Net spin moment per atom and Fermi velocity of crystals that contain germanium

13 crystals that contain germanium with their net spin moment per atom and Fermi velocity, calculated with r2SCAN in VASP 6.6.1. Crystal structures relaxed with PBEsol before these calculations. The mean atomic mass is not calculated but taken from the formula. These calculations do not show whether all of these crystals can be made. Some exist only on paper.

```
crystal    structure  net moment per atom (μB)  mean Fermi velocity (×10⁵ m/s)  mean atomic mass (u)
MnCrGeP         P3m1                     0.678                            2.52                    53
Mn3Ge     Cu3Au type                     1.789                            1.79                    59
CrFeCoGe       F-43m                     0.751                            1.81                    60
Fe3Ge          Fm-3m                     1.713                            4.04                    60
Fe3Ge     Cu3Au type                     1.887                            4.83                    60
Mn2CoGe        F-43m                     1.780                            2.44                    60
MnFeCoGe       F-43m                     1.007                            1.83                    61
MnNi2Ge      Heusler                     1.062                            5.13                    61
MnCo2Ge      Heusler                     1.254                            5.63                    61
EuGeN2          P3m1                     1.679                            1.34                    63
EuGeP2          P3m1                     1.705                            1.56                    72
MnPd2Ge      Heusler                     1.058                            7.23                    85
NiIrRuGe        P4mm                     0.481                            4.26                   106
```

Fermi velocity is highest for MnPd2Ge (7.23 ×10⁵ m/s) and lowest for EuGeN2 (1.34 ×10⁵ m/s). Fermi velocity and mean atomic mass show no clear relation in this table.